Listed here are 14 crystals of space group I4/mmm with their density and formation energy, all calculated with LDA using VASP 6.6.1.

```
crystal      density (g/cm³)  formation energy (eV/atom)
Nb2O5                  3.414                      -2.868
Ti3VC4                 5.350                      -0.820
SrAl2Ag2               5.644                      -0.280
ZrTi2C3                5.737                      -0.838
VCo2Si2                6.326                      -0.423
ZrCo2Si2               6.823                      -0.926
Ir3Ru2Si10             7.838                      -0.448
LaNi2Ge2               8.053                      -0.741
AlGaNi12Si2            8.586                      -0.478
Zr2HfC3                8.886                      -0.963
Bi2TeO2                9.863                      -1.138
Cu5Ag3                10.251                       0.105
Hf4TaC5               13.516                      -0.980
TaCo2W2               16.315                       0.043
```

The highest density in the table belongs to TaCo2W2, at 16.315 g/cm³, and the lowest to Nb2O5, at 3.414 g/cm³. In this table the density and the formation energy show no clear relation.

With LDA, calculated volumes are generally slightly below the measured values, so the densities come out slightly high.